### Crystals of space group P-3m1 that contain silver, density, mean nearest-neighbour distance and density of states near the Fermi level

This table lists the density, mean nearest-neighbour distance and density of states near the Fermi level of 10 crystals of space group P-3m1 that contain silver, which I calculated with PBEsol in SIESTA 5.4.2. The mean atomic mass follows from the chemical formula alone, so it is not a computed result.

```
crystal     density (g/cm³)  mean atomic mass (u)  mean nearest-neighbour distance (Å)  DOS within 0.2 eV of the Fermi level (states/eV per atom)
AlAgTe2                6.61                 97.51                                2.869                                                       0.17
In2AgAu2              11.66                146.29                                2.791                                                       0.26
LiAg2                  7.70                 74.23                                2.734                                                       0.27
AlCu2Ag                7.88                 65.49                                2.603                                                       0.27
AlAg                   6.89                 67.43                                2.747                                                       0.29
CuAg3Sn4               8.30                107.75                                2.718                                                       0.37
NaAg2Au2P4             6.79                 84.06                                2.408                                                       0.40
NiAgSn2                8.58                101.00                                2.630                                                       0.42
Li2Ag4O3               7.24                 54.82                                2.167                                                       0.47
CrAg2O2                7.79                 59.95                                2.063                                                       0.48
```

Most crystals with a higher density of states near the Fermi level come out with a smaller mean nearest-neighbour distance. Against this tendency, the mean nearest-neighbour distance of CuAg3Sn4 (2.718 Å) is larger than that of AlCu2Ag (2.603 Å), although CuAg3Sn4 has a higher density of states near the Fermi level (0.37 states/eV per atom against 0.27 states/eV per atom). The 3 crystals that contain aluminium have a mean density of states near the Fermi level of 0.24 states/eV per atom, the others one of 0.38 states/eV per atom. In this table CrAg2O2 reaches the highest density of states near the Fermi level, 0.48 states/eV per atom, while AlAgTe2 has the lowest density of states near the Fermi level, 0.17 states/eV per atom.